## Results for point defects in crystals that contain tellurium: maximum gap near the Fermi level and distance to the site's neighbours

I ran PBEsol calculations in the unnamed plane-wave code for 12 point defects in crystals that contain tellurium, and the table gives their maximum gap near the Fermi level and distance to the site's neighbours.

```
crystal       crystal structure                             defect  max. gap near the Fermi level (eV)  mean distance to neighbours (Å)
Sb6Te4Se4S                    –                    16.7% Si, sheet                                 0.3                            2.682
TlAgTe                     Pnma         As-doped, cell of 24 atoms                                 0.3                            2.620
ZnCdHgTe3                    P1         As-doped, cell of 36 atoms                                 0.3                            2.487
GeSb2Te4                      –  Mg-doped, sheet, cell of 28 atoms                                 0.5                            2.958
Zn5HgTe5Se                 P3m1         Li-doped, cell of 36 atoms                                 0.6                            2.675
SrTe                  rock salt         Hg-doped, cell of 32 atoms                                 0.7                            3.179
Mg2Cd3Te3Se2                 Cm         Sb-doped, cell of 30 atoms                                 0.7                            2.757
WMoTe4                        –                    6.25% Br, sheet                                 0.9                            2.583
Zn3Te2Se                  I-4m2          I-doped, cell of 30 atoms                                 1.0                            2.814
Mo4Te4SeS3                    –   W-doped, sheet, cell of 48 atoms                                 1.2                            2.574
Ga3Te2Se                      –  Sb-doped, sheet, cell of 36 atoms                                 1.4                            2.643
Cs2TeCl6                  Fm-3m         Bi-doped, cell of 36 atoms                                 2.4                            2.629
```

In this set, Hg-doped SrTe has the largest distance to the site's neighbours and As-doped ZnCdHgTe3 the smallest distance to the site's neighbours, with values of 3.179 Å and 2.487 Å. Knowing the distance to the site's neighbours of a crystal in this set says little about its maximum gap near the Fermi level. Although As-doped TlAgTe and Bi-doped Cs2TeCl6 match closely in distance to the site's neighbours (2.620 Å against 2.629 Å), their maximum gap near the Fermi level is clearly different (0.3 eV against 2.4 eV).